# Crystals of space group Pm-3m: maximum zone-centre phonon frequency without LO shift, elastic constant C44, heat capacity at 300 K and Poisson's ratio

For 10 crystals of space group Pm-3m, we worked out the maximum zone-centre phonon frequency without LO shift, elastic constant C44, heat capacity at 300 K and Poisson's ratio. The method was PBEsol, and the program was VASP. The table shows the values.

| crystal | max. phonon at Γ, no LO shift (cm⁻¹) | C44 (GPa) | isobaric heat capacity at 300 K (J/(K·mol of atoms)) | Poisson's ratio |
|---|---|---|---|---|
| Zr3HfN4 | 510.45 | 122.3 | 20.01 | 0.25 |
| LuRh3B | 566.59 | 83.4 | 22.26 | 0.29 |
| YRh3B | 547.57 | 77.2 | 22.30 | 0.29 |
| Lu3TlC | 385.69 | 72.8 | 23.20 | 0.17 |
| Sc3AlO | 508.37 | 72.6 | 22.33 | 0.24 |
| Sc3GaO | 534.45 | 69.6 | 22.53 | 0.23 |
| Y3InC | 315.29 | 63.9 | 22.99 | 0.18 |
| Lu3PbC | 452.52 | 62.6 | 23.38 | 0.20 |
| LaRh3B | 493.95 | 55.5 | 22.84 | 0.33 |
| Li3BrO | 483.52 | 47.4 | 21.22 | 0.20 |

Of all the crystals, LaRh3B has the highest Poisson's ratio (0.33). Lu3TlC has the lowest Poisson's ratio (0.17). In most cases, a higher Poisson's ratio goes with a higher maximum zone-centre phonon frequency without LO shift. There may be exceptions. LaRh3B does not fit the trend when compared with Sc3GaO. It has the higher Poisson's ratio of the two (0.33 and 0.23). However, its maximum zone-centre phonon frequency without LO shift is lower (493.95 cm⁻¹ and 534.45 cm⁻¹).